I calculated the ionisation energy, minimum direct gap and electron affinity of 9 films that contain sulfur with HSE06@PBE in GPAW, and the results are in the table below. Before these calculations, the structures had been relaxed with PBE.

| crystal | crystal structure | film | ionisation energy (eV) | minimum direct gap (eV) | electron affinity (eV) |
|---|---|---|---|---|---|
| ZnS(10-10) | P6_3mc | 6.7 Å | 6.778 | 3.3 | 3.50 |
| CdS(110) | zinc blende | 16.8 Å | 6.659 | 2.2 | 4.48 |
| ZnHgS2(11-20) | R3m | 6.0 Å | 6.590 | 2.4 | 4.15 |
| Zn3Se2S(11-20) | P3m1 | 6.0 Å | 6.554 | 3.1 | 3.50 |
| In2Rh4S9(0001) | – | 8 Å, In at the surface | 6.060 | 2.1 | 4.05 |
| PtSiS(001) | P2_13 | 11.7 Å | 6.022 | 1.3 | 4.88 |
| Bi2SO2(101) | I4/mmm | 3.7 Å | 5.807 | 3.0 | 3.25 |
| Si3SO5(100) | – | 13 Å, S at the surface | 4.948 | 2.5 | 3.30 |
| NaS(11-20) | P6_3/mmc | 4.5 Å | 4.558 | 2.9 | 1.72 |

As a rule, a larger minimum direct gap goes with a smaller electron affinity in this table, with some exceptions. ZnS(10-10) and NaS(11-20) go against this. The minimum direct gap of ZnS(10-10) is larger (3.3 eV against 2.9 eV), but its electron affinity is larger than that of NaS(11-20) (3.50 eV against 1.72 eV). The electron affinity ranges from 1.72 eV for NaS(11-20) to 4.88 eV for PtSiS(001).